# Calculated maximum zone-centre phonon frequency without LO shift, shear modulus, bulk modulus and volume per atom for crystals that contain zinc

We calculated the maximum zone-centre phonon frequency without LO shift, shear modulus, bulk modulus and volume per atom of 16 crystals that contain zinc. The method was SevenNet-l3i5. The program was SevenNet 0.13.0. The results are collected in the table below.

| crystal | max. phonon at Γ, no LO shift (cm⁻¹) | shear modulus (GPa) | bulk modulus (GPa) | volume per atom (Å³) |
|---|---|---|---|---|
| Zn6Te4SeS (P3) | 276.6 | 19 | 48.46 | 26.96 |
| ZnP4 (P2_1/c) | 412.5 | 22 | 63.19 | 18.64 |
| Zn6TeS5 (P3m1) | 318.5 | 22 | 63.02 | 21.72 |
| Zn3AsP (P-6m2) | 320.6 | 22 | 67.68 | 20.61 |
| SrZnTeO (Cmcm) | 553.4 | 22 | 46.59 | 22.46 |
| Zn6Se5S (R3) | 265.6 | 23 | 59.22 | 23.13 |
| CaZn2O3 (C2) | 494.4 | 25 | 102.43 | 13.98 |
| Zn2SeS (P-4m2) | 267.1 | 26 | 64.89 | 21.91 |
| Mn3Zn2Au (P-3m1) | 238.6 | 26 | 110.47 | 14.69 |
| ZnCdSn2O6 (Cm) | 622.2 | 29 | 56.22 | 13.98 |
| ZnCuSi2O6 (R3) | 718.6 | 33 | 177.43 | 9.22 |
| Mg3Zn2CdO6 (P3m1) | 587.1 | 36 | 113.32 | 13.04 |
| ZnGeSeC (I2_12_12_1) | 600.3 | 39 | 81.39 | 17.60 |
| ZnSnN2 (P2_1/c) | 628.5 | 48 | 121.73 | 14.61 |
| MgZn4O5 (R-3m) | 548.7 | 63 | 167.53 | 10.08 |
| Ta2ZnO6 (P4_2/mnm) | 849.7 | 76 | 183.34 | 11.88 |

There is a tendency in the table. Crystals with a larger volume per atom generally show a lower bulk modulus. It holds for most crystals, but not necessarily for all. Be careful with this trend. For Zn3AsP, the volume per atom is 20.61 Å³ and the bulk modulus is 67.68 GPa. For ZnCdSn2O6, the volume per atom is 13.98 Å³ and the bulk modulus is 56.22 GPa. Here the larger volume per atom comes with a bulk modulus that is higher. Let us start with the bulk modulus. Ta2ZnO6 has the highest bulk modulus in the table, at 183.34 GPa. SrZnTeO has the lowest, at 46.59 GPa. Take the 3 crystals that contain tellurium. Their bulk modulus averages 52.69 GPa. The other crystals average 105.30 GPa.